Calculated Debye temperature and shear modulus for crystals of space group P4/mmm

Below are 15 crystals of space group P4/mmm. For each one, the table gives Debye temperature and shear modulus. The values come from PBE calculations in VASP 6.6.1.

```
crystal    elastic Debye temperature (K)  shear modulus (GPa)
BaSrCl4                           203.89                 12.0
Li5InP                            336.39                 17.0
BaSrZr2O6                         537.75                 89.9
Ca2ZnCdS4                         367.65                 35.6
CuIr                              301.36                 72.3
Ba2NbAlO6                         562.29                100.1
Ba2SeS                            225.61                 22.8
Li2MgHg                           220.64                 16.5
KLaHf2O6                          484.38                 93.0
HfCrN2                            594.84                158.9
ZrHfSi2                           318.59                 45.9
Y2ZnRh                            255.04                 30.1
BaMg4Si3                          441.13                 42.1
Cd2SeS                            261.22                 30.6
NaLaBiI                           173.68                 17.2
```

The shear modulus ranges from 12.0 GPa for BaSrCl4 to 158.9 GPa for HfCrN2. Compare Debye temperature and shear modulus. In most cases, the crystal with the higher Debye temperature also has the higher shear modulus. The tendency does not hold for Li5InP and Y2ZnRh. The Debye temperature is 336.39 K for Li5InP and 255.04 K for Y2ZnRh. The shear modulus is 17.0 GPa for Li5InP and 30.1 GPa for Y2ZnRh, so lower for Li5InP. Ca2ZnCdS4 versus CuIr is likewise an exception. Debye temperature: 367.65 K for Ca2ZnCdS4, 301.36 K for CuIr. So Ca2ZnCdS4 has the higher Debye temperature. Shear modulus: 35.6 GPa for Ca2ZnCdS4, 72.3 GPa for CuIr. So its shear modulus is lower. 3 crystals here contain hafnium. Their mean shear modulus is 99.3 GPa. For the others, it is 40.5 GPa.